The table below holds calculated values of density of states near the Fermi level, substitution energy and change in volume per atom for 8 tin-doped crystals. All of them come from LDA runs in VASP 6.6.1.

```
crystal   crystal structure                                                               defect  DOS within 0.4 eV of the Fermi level (states/eV per atom)  substitution energy (eV)  change in volume (%)
TiTaNbC3               P3m1                                           Sn-doped, cell of 24 atoms                                                        0.3                       5.9                  1.51
W2Si3Ge              I4_1md                                           Sn-doped, cell of 24 atoms                                                        0.2                       1.9                  2.69
CoNiSi4                R-3m                                           Sn-doped, cell of 24 atoms                                                        0.2                       1.7                  3.38
Co3NiSi8              Pm-3m                                           Sn-doped, cell of 24 atoms                                                        0.3                       1.6                  3.24
Al5Cu2                  P-1                                           Sn-doped, cell of 35 atoms                                                        0.3                       1.0                  1.91
AlCu6Ir                R-3m                                           Sn-doped, cell of 32 atoms                                                        0.5                       1.0                  1.81
La2Sb                I4/mmm                                           Sn-doped, cell of 30 atoms                                                        1.2                       1.0                  0.27
TiTaAl6                Cmmm  Sn-doped, +1.5% biaxial strain in the (001) plane, cell of 32 atoms                                                        0.3                       0.7                  0.64
```

- A larger change in volume per atom tends to go with a lower density of states near the Fermi level.
- Sn-doped AlCu6Ir breaks the pattern relative to Sn-doped TiTaAl6. Its change in volume per atom is larger (1.81 % against 0.64 %), and still its density of states near the Fermi level is higher (0.5 states/eV per atom against 0.3 states/eV per atom).
- Of the crystals, 3 contain silicon. Their mean change in volume per atom is 3.10 %, compared with 1.23 % for the rest.
- The change in volume per atom ranges from 0.27 % for Sn-doped La2Sb to 3.38 % for Sn-doped CoNiSi4.

The defect energies are for neutral defects, with atoms exchanged with the pure elements.